This table gives calculated values, not measured ones: the band gap, ionisation energy and electron affinity of 11 single layers, obtained with LDA in SIESTA. A relaxation with r2SCAN precedes these calculations and supplies the crystal structures.

```json
[
  {"crystal": "Zr3Se2S4", "band gap (eV)": 0.877, "ionisation energy (eV)": 6.292, "electron affinity (eV)": 5.4},
  {"crystal": "Zr2PtSe2S4", "band gap (eV)": 1.059, "ionisation energy (eV)": 6.218, "electron affinity (eV)": 5.2},
  {"crystal": "ZrPt2Se2S4", "band gap (eV)": 1.125, "ionisation energy (eV)": 6.063, "electron affinity (eV)": 4.9},
  {"crystal": "B2AsN", "band gap (eV)": 1.215, "ionisation energy (eV)": 5.413, "electron affinity (eV)": 4.2},
  {"crystal": "Ga2TeS", "band gap (eV)": 1.425, "ionisation energy (eV)": 5.694, "electron affinity (eV)": 4.3},
  {"crystal": "In6Se5S", "band gap (eV)": 1.438, "ionisation energy (eV)": 6.029, "electron affinity (eV)": 4.6},
  {"crystal": "Pt3Se2S4", "band gap (eV)": 1.604, "ionisation energy (eV)": 6.260, "electron affinity (eV)": 4.7},
  {"crystal": "B2PN", "band gap (eV)": 1.738, "ionisation energy (eV)": 5.666, "electron affinity (eV)": 3.9},
  {"crystal": "Al6Se5S", "band gap (eV)": 1.869, "ionisation energy (eV)": 5.795, "electron affinity (eV)": 3.9},
  {"crystal": "Ga6Se5S", "band gap (eV)": 1.905, "ionisation energy (eV)": 5.901, "electron affinity (eV)": 4.0},
  {"crystal": "Ga2SeS", "band gap (eV)": 2.157, "ionisation energy (eV)": 6.100, "electron affinity (eV)": 3.9}
]
```

Where the band gap is larger, the electron affinity is mostly smaller. Pt3Se2S4 departs from this tendency: its band gap is larger than that of B2AsN (1.604 eV against 1.215 eV), yet its electron affinity is larger (4.7 eV against 4.2 eV). The band gap ranges from 0.877 eV for Zr3Se2S4 to 2.157 eV for Ga2SeS.